Results for crystals that contain copper: Fermi velocity, mean nearest-neighbour distance and formation energy

Below are calculated values for 9 crystals that contain copper. The table gives the Fermi velocity, mean nearest-neighbour distance and formation energy, computed with PBE+D3(BJ) in VASP.

```
crystal	mean Fermi velocity (×10⁵ m/s)	mean nearest-neighbour distance (Å)	formation energy (eV/atom)
InCu (R-3m)	12.052	2.7609	0.20
SrGaCu2 (R-3m)	6.285	2.6111	-0.19
CuI2 (P4/mmm)	5.803	2.5933	-0.08
GaCuS2 (P4/mmm)	6.972	2.4625	-0.41
CuBr2 (P4/mmm)	4.661	2.3983	-0.19
CuAgF2 (P4/mmm)	1.743	2.3631	-0.75
CuCl2 (P4/mmm)	4.181	2.2468	-0.31
CuO (rock salt)	4.612	2.1027	-0.44
MgCuO2 (P4mm)	6.469	1.9955	-1.42
```

- InCu has the highest formation energy in the table, 0.20 eV/atom. MgCuO2 has the lowest, -1.42 eV/atom.
- Crystals with a larger mean nearest-neighbour distance mostly have a higher formation energy as well.
- An exception to the trend: SrGaCu2 has a larger mean nearest-neighbour distance than CuI2 (2.6111 Å against 2.5933 Å), but a lower formation energy (-0.19 eV/atom against -0.08 eV/atom).
- Only one element differs along CuCl2 -0.31 eV/atom, CuBr2 -0.19 eV/atom, CuI2 -0.08 eV/atom, each time one row further down the group. Each step raises the formation energy.